Films that contain lithium: calculated ionisation energy, minimum direct gap and electron affinity

This table collects the ionisation energy, minimum direct gap and electron affinity of 15 films that contain lithium. Each value was calculated in VASP with LAK. The geometries had been optimized with PBEsol prior to the calculations reported here.

| crystal | crystal structure | film | ionisation energy (eV) | minimum direct gap (eV) | electron affinity (eV) |
|---|---|---|---|---|---|
| Li2ZrF6(10-10) | P-31m | 17.2 Å | 9.4 | 7.50 | 1.9 |
| LiCl(001) | rock salt | 7.7 Å | 7.5 | 6.77 | 0.8 |
| LiAlO2(001) | P4_12_12 | 7.8 Å | 6.7 | 4.34 | 2.3 |
| LiNbO3(001) | C2/c | 19.6 Å | 6.6 | 3.04 | 3.5 |
| LiAg2BrCl2(11-20) | P3m1 | 7.7 Å | 6.5 | 2.90 | 3.7 |
| LiBeBO3(010) | P-1 | 11.9 Å | 6.5 | 5.35 | 1.3 |
| LiCuO2(100) | C2/m | 12.5 Å | 6.4 | 1.13 | 5.7 |
| LiI(001) | rock salt | 14.8 Å | 6.3 | 5.24 | 1.1 |
| LiGaO2(100) | Pna2_1 | 13.5 Å | 6.0 | 2.58 | 3.4 |
| LiInTe2(11-20) | P3m1 | 9.0 Å | 5.8 | 1.66 | 4.1 |
| Li3ICl2(100) | I4/mmm | 11.6 Å | 5.3 | 3.67 | 1.7 |
| LiH(110) | rock salt | 5.6 Å | 4.8 | 4.10 | 1.0 |
| LiCoO2(11-20) | R-3m | 7.0 Å | 4.8 | 0.45 | 4.4 |
| Li4PCl(11-20) | R-3m | 10.5 Å | 4.3 | 1.66 | 2.6 |
| Li4NF(001) | I4_1/a | 9.8 Å | 2.6 | 1.04 | 1.6 |

Crystals with a higher ionisation energy tend to have a larger minimum direct gap as well. One counterexample is LiCuO2(100), whose ionisation energy of 6.4 eV is higher than that of LiH(110) (4.8 eV). Its minimum direct gap of 1.13 eV is nevertheless smaller than the 4.10 eV found for LiH(110). Although the ionisation energy of LiBeBO3(010) (6.5 eV) is close to that of LiCuO2(100) (6.4 eV), their minimum direct gap differs clearly: 5.35 eV against 1.13 eV.